Results for crystals of space group Imm2 that contain silver: maximum atomic spin moment, mean nearest-neighbour distance and formation energy

For 6 crystals of space group Imm2 that contain silver, the maximum atomic spin moment, mean nearest-neighbour distance and formation energy were calculated with PBEsol using VASP, and the table gives the results.

```json
[
  {"crystal": "Ti2Cr2CuAgS8", "max. spin moment of an atom (μB)": 2.7, "mean nearest-neighbour distance (Å)": 2.318, "formation energy (eV/atom)": -0.897},
  {"crystal": "Co3Ag", "max. spin moment of an atom (μB)": 1.7, "mean nearest-neighbour distance (Å)": 2.426, "formation energy (eV/atom)": 0.309},
  {"crystal": "CoAg3", "max. spin moment of an atom (μB)": 1.7, "mean nearest-neighbour distance (Å)": 2.722, "formation energy (eV/atom)": 0.328},
  {"crystal": "CoCuAg", "max. spin moment of an atom (μB)": 1.6, "mean nearest-neighbour distance (Å)": 2.557, "formation energy (eV/atom)": 0.357},
  {"crystal": "CoAgIr", "max. spin moment of an atom (μB)": 1.6, "mean nearest-neighbour distance (Å)": 2.551, "formation energy (eV/atom)": 0.367},
  {"crystal": "CoCu3Ag", "max. spin moment of an atom (μB)": 1.5, "mean nearest-neighbour distance (Å)": 2.493, "formation energy (eV/atom)": 0.210}
]
```

In most pairs, the crystal with the larger mean nearest-neighbour distance also has the higher formation energy. Compare CoAg3 with CoAgIr: the mean nearest-neighbour distance is 2.722 Å against 2.551 Å, while the formation energy is 0.328 eV/atom against 0.367 eV/atom, so CoAg3 has the lower formation energy despite the larger mean nearest-neighbour distance. The largest mean nearest-neighbour distance in the table belongs to CoAg3, at 2.722 Å, and the smallest to Ti2Cr2CuAgS8, at 2.318 Å.